Computed bulk modulus, longitudinal speed of sound and density for crystals that contain tellurium

Below are the bulk modulus, longitudinal speed of sound and density of 12 crystals that contain tellurium, obtained from PET-MAD-S 1.6 calculations in UPET.

| crystal | structure | bulk modulus (GPa) | longitudinal speed of sound (km/s) | density (g/cm³) |
|---|---|---|---|---|
| GeTe | rock salt | 49.2 | 3.98 | 6.241 |
| Mg3CdTeSeS2 | Pmm2 | 49.3 | 4.55 | 3.552 |
| Cd2Cu4Si2Te3Se5 | Cm | 51.0 | 3.67 | 5.475 |
| Bi2Sb2Te5Se | Pm | 22.4 | 2.44 | 6.701 |
| Mg2Hg2TeSe3 | P3m1 | 44.0 | 3.30 | 5.685 |
| Mg3Zn5Te8 | Pmm2 | 41.8 | 3.69 | 4.857 |
| In2TeS2 | I4_1md | 18.9 | 2.83 | 4.406 |
| In2TeS | Fdd2 | 25.3 | 2.88 | 5.488 |
| Cd4TeS3 | Cm | 52.2 | 3.76 | 5.069 |
| Cd3Te2Se | Imm2 | 40.4 | 3.20 | 5.627 |
| Hg4Te3Se | I-42m | 40.0 | 2.69 | 7.703 |
| FeTe2 | Pnnm | 93.1 | 4.88 | 8.128 |

Crystals with a higher bulk modulus tend to have a higher longitudinal speed of sound as well. The trend does not hold for Cd2Cu4Si2Te3Se5 relative to GeTe. The bulk modulus is higher for Cd2Cu4Si2Te3Se5 (51.0 GPa) than for GeTe (49.2 GPa), while the longitudinal speed of sound is lower for Cd2Cu4Si2Te3Se5 (3.67 km/s) than for GeTe (3.98 km/s). The bulk modulus ranges from 18.9 GPa for In2TeS2 to 93.1 GPa for FeTe2.